The following table gives the mean nearest-neighbour distance and work function for 12 films with (001) faces. These values come from PBE calculations carried out in VASP.

\begin{tabular}{lrrrr}
\hline
crystal & crystal structure & film & mean nearest-neighbour distance (Å) & work function (eV) \\
\hline
HgSb4(001) & P2\_1/c & 14.3 Å & 2.85 & 4.464 \\
AlGaSn(001) & – & 9 Å, Sn at the surface & 2.83 & 4.024 \\
Ag2Te(001) & P2\_1/c & 11.6 Å & 2.81 & 4.194 \\
Pd3Pt2(001) & – & 10 Å, Pt at the surface & 2.76 & 5.697 \\
CuAuSn(001) & I4/mmm & 6.4 Å & 2.76 & 4.322 \\
TaSi2(001) & Fddd & 10.8 Å & 2.57 & 4.297 \\
Ga2Ni3Sb2(001) & C2/m & 5.1 Å & 2.46 & 4.511 \\
PdSi(001) & Pnma & 6.2 Å & 2.43 & 4.530 \\
PtSi(001) & Pnma & 9.0 Å & 2.41 & 4.812 \\
CdO(001) & rock salt & 11.9 Å & 2.38 & 5.004 \\
ZrHfC2(001) & – & 9 Å, Hf at the surface & 2.29 & 4.014 \\
NbMoC2(001) & – & 9 Å, Mo at the surface & 2.13 & 4.128 \\
\hline
\end{tabular}

Across these crystals, the work function does not follow the mean nearest-neighbour distance in any clear way. The work function is largest for Pd3Pt2(001) (5.697 eV) and smallest for ZrHfC2(001) (4.014 eV).